Carbon-doped crystals that contain nitrogen compared by gap between filled and empty levels, distance to the site's neighbours and change in volume per atom

The table below lists the gap between filled and empty levels, distance to the site's neighbours and change in volume per atom of 11 carbon-doped crystals that contain nitrogen, calculated with r2SCAN+rVV10 in the unnamed plane-wave code.

| crystal | crystal structure | defect | gap between filled and empty levels (eV) | mean distance to neighbours (Å) | change in volume (%) |
|---|---|---|---|---|---|
| Si5GeN8 | Pm | C-doped, cell of 42 atoms | 1.3 | 1.8222 | 0.9 |
| BN | R3m | C-doped, cell of 64 atoms | 1.2 | 1.5063 | 0.4 |
| Si2Ge3SnN8 | Pm | C-doped, cell of 28 atoms | 1.1 | 1.8891 | 1.3 |
| CdSiN2 | Pna2_1 | C-doped, cell of 32 atoms | 0.5 | 1.8364 | 1.0 |
| ScAlIn3N5 | R3m | C-doped, cell of 30 atoms | 0.4 | 2.1521 | 0.8 |
| Li2MnN2 | P-3m1 | C-doped, cell of 45 atoms | 0.2 | 2.0082 | 0.7 |
| Sc2AlN3 | P4/mmm | C-doped, cell of 48 atoms | 0.0 | 2.1828 | 0.5 |
| GaIn3AsN3 | Cm | C-doped, +1% biaxial strain in the (11-20) plane, cell of 32 atoms | 0.0 | 2.1486 | 0.1 |
| GaAlN2 | P3m1 | C-doped, cell of 48 atoms | 0.0 | 1.9485 | 0.5 |
| AlGa5P3N3 | P3m1 | C-doped, cell of 36 atoms | 0.0 | 2.0444 | -0.2 |
| Sc2InN3 | P-3m1 | C-doped, cell of 24 atoms | 0.0 | 2.2866 | 1.0 |

The gap between filled and empty levels mostly falls as the distance to the site's neighbours rises. C-doped ScAlIn3N5 and C-doped GaAlN2 go against this: C-doped ScAlIn3N5 has a distance to the site's neighbours of 2.1521 Å and C-doped GaAlN2 one of 1.9485 Å, but the gap between filled and empty levels is 0.4 eV for C-doped ScAlIn3N5 and 0.0 eV for C-doped GaAlN2, so that of C-doped ScAlIn3N5 is larger.

The distance to the site's neighbours ranges from 1.5063 Å for C-doped BN up to 2.2866 Å for C-doped Sc2InN3. Averaged over the 3 crystals that contain scandium, the distance to the site's neighbours is 2.2072 Å. For the rest it is 1.9005 Å. C-doped Si5GeN8 and C-doped CdSiN2 have nearly the same distance to the site's neighbours (1.8222 Å and 1.8364 Å) but clearly different gaps between filled and empty levels (1.3 eV and 0.5 eV).